### Calculated values of density of states near the Fermi level, degree of spin polarisation near the Fermi level and maximum atomic spin moment for crystals that contain aluminium

Calculations with PBEsol, carried out in SIESTA, gave the density of states near the Fermi level, degree of spin polarisation near the Fermi level and maximum atomic spin moment of 13 crystals that contain aluminium shown in the table. The geometries used here were taken from earlier relaxations with PBE. The mean atomic mass in the table was obtained from the chemical formula and was not a result of the calculations.

```
crystal	DOS within 0.2 eV of the Fermi level (states/eV per atom)	degree of spin polarisation (%)	mean atomic mass (u)	max. spin moment of an atom (μB)
Al2CoCu (P4/mmm)	0.46	1.4	44.11	0.311
AlCo (C2/m)	0.78	14.4	42.96	0.336
Mn4AlGaB4 (C2/m)	0.58	35.0	35.97	0.449
AlCoCu (half-Heusler)	1.04	40.6	49.82	0.657
AlCo2Cu2 (I4/mmm)	1.09	66.9	54.39	0.703
TiAl2BiO6 (R32)	0.34	99.2	40.68	0.934
TiAlCoMo (F-43m)	1.17	9.5	57.43	1.276
Mn2AlP (P2_1)	0.64	18.5	41.96	1.285
Mn3AlC (Pm-3m)	0.78	41.1	40.76	1.330
AlFe6AsN2 (I-42m)	0.64	11.7	46.50	1.731
Mn2AlAs (P2_1)	0.55	30.8	52.95	2.138
AlFeNiRu (F-43m)	0.79	63.6	60.65	2.896
Mn2AlBi (Pmn2_1)	1.08	49.7	86.46	3.129
```

With 1.17 states/eV per atom, TiAlCoMo showed the highest density of states near the Fermi level of all entries. At the other end, the density of states near the Fermi level of TiAl2BiO6 was 0.34 states/eV per atom. In most cases, a higher density of states near the Fermi level was accompanied by a higher mean atomic mass. Compared with Mn2AlAs, Mn3AlC had a higher density of states near the Fermi level (0.78 states/eV per atom against 0.55 states/eV per atom) but a lower mean atomic mass (40.76 u against 52.95 u), contrary to the trend. With 1.09 states/eV per atom and 1.08 states/eV per atom, AlCo2Cu2 and Mn2AlBi hardly differed in density of states near the Fermi level. Their mean atomic mass, however, was 54.39 u and 86.46 u. The mean density of states near the Fermi level was 0.91 states/eV per atom among the 5 crystals that contain cobalt and 0.68 states/eV per atom among those that did not.